Runs in the unnamed code with r2SCAN+rVV10 gave the lattice parameter b, density, formation energy and lattice parameter a of the 6 crystals of space group P2_1 that contain germanium listed in the table.

```
crystal  b (Å)  density (g/cm³)  formation energy (eV/atom)  a (Å)
GeSnF4    4.59              4.6                       -2.33   5.21
Ru2SiGe   4.77              9.3                       -0.46   4.76
Pd2SiGe   4.64              8.5                       -0.32   4.90
Co2SiGe   4.47              8.1                       -0.27   4.47
NiRuGe2   4.77              9.5                       -0.26   4.70
Ni2SiGe   4.51              7.6                       -0.22   4.57
```

The density was highest for NiRuGe2 (9.5 g/cm³) and lowest for GeSnF4 (4.6 g/cm³). Crystals with a higher density mostly had a larger lattice parameter b as well. Co2SiGe and GeSnF4 were one exception. Although Co2SiGe had the higher density (8.1 g/cm³, against 4.6 g/cm³ for GeSnF4), its lattice parameter b of 4.47 Å was smaller than the 4.59 Å of GeSnF4.